**Calculated volume per atom, elastic constant C12, density and minimum direct gap of crystals that contain titanium**

Calculations with PBEsol, run in GPAW, provide the volume per atom, elastic constant C12, density and minimum direct gap of the 13 crystals that contain titanium listed below.

| crystal | volume per atom (Å³) | C12 (GPa) | density (g/cm³) | minimum direct gap (eV) |
|---|---|---|---|---|
| MgTiS3 (R-3) | 18.7 | 57.34 | 2.983 | 1.1 |
| TiSnC2 (P-4m2) | 14.4 | 71.68 | 5.492 | 1.4 |
| BaTiF6 (R-3m) | 14.2 | 43.03 | 4.380 | 4.6 |
| TiNiSi (half-Heusler) | 14.0 | 113.11 | 5.316 | 1.3 |
| TiSnO4 (I-4m2) | 12.7 | 108.03 | 5.041 | 2.7 |
| BaTiO3 (cubic perovskite) | 12.6 | 110.43 | 6.132 | 1.9 |
| BaSrTi2O6 (Fm-3m) | 12.3 | 107.69 | 5.646 | 1.8 |
| SrTiO3 (cubic perovskite) | 11.9 | 103.50 | 5.137 | 2.2 |
| TiSiC2 (R3m) | 11.6 | 114.46 | 3.568 | 1.4 |
| CaTiO3 (cubic perovskite) | 11.4 | 101.29 | 3.957 | 2.3 |
| TiGeO3 (cubic perovskite) | 11.3 | 123.39 | 4.935 | 2.1 |
| MgTiO3 (cubic perovskite) | 11.0 | 108.93 | 3.614 | 2.2 |
| ZrTiO4 (R-3m) | 9.9 | 166.64 | 5.649 | 1.9 |

As a rule, those crystals whose volume per atom is larger have an elastic constant C12 that is lower. An exception is TiNiSi compared with CaTiO3. Its volume per atom is larger: 14.0 Å³ versus 11.4 Å³. Its elastic constant C12 is higher: 113.11 GPa versus 101.29 GPa.

For BaTiF6 the volume per atom is 14.2 Å³ and for TiNiSi it is 14.0 Å³, nearly the same value, but the elastic constant C12 is 43.03 GPa for the former and 113.11 GPa for the latter. Among the crystals in the table, ZrTiO4 has the highest elastic constant C12, at 166.64 GPa, while BaTiF6 has the lowest, at 43.03 GPa.